Crystals of space group R-3c, with computed formation energy, mean nearest-neighbour distance and maximum zone-centre phonon frequency without LO shift

Listed below are the formation energy, mean nearest-neighbour distance and maximum zone-centre phonon frequency without LO shift of 8 crystals of space group R-3c. None of the values is taken from experiment: each was calculated with PET-MAD-S 1.6, with UPET used for the runs.

```
crystal  formation energy (eV/atom)  mean nearest-neighbour distance (Å)  max. phonon at Γ, no LO shift (cm⁻¹)
VAl5                        -0.1634                                 2.70                                 404.0
LaAlSe3                     -1.5737                                 2.62                                 317.9
Au2I3                       -0.0532                                 2.91                                 123.8
LuWAs3                      -0.3004                                 2.57                                 276.5
InWAs3                       0.1507                                 2.54                                 282.2
In2S3                       -0.7674                                 2.56                                 344.6
WSbAs3                       0.3285                                 2.56                                 274.2
InF3                        -2.8241                                 2.08                                 589.0
```

A tendency can be seen in the table: where the formation energy is higher, the maximum zone-centre phonon frequency without LO shift is usually lower. An exception to this is found in VAl5 and LaAlSe3. The formation energy of VAl5 is higher (-0.1634 eV/atom against -1.5737 eV/atom), yet its maximum zone-centre phonon frequency without LO shift is higher, at 404.0 cm⁻¹ compared with 317.9 cm⁻¹. Of the crystals listed, WSbAs3 has the highest formation energy (0.3285 eV/atom), while InF3 has the lowest formation energy (-2.8241 eV/atom).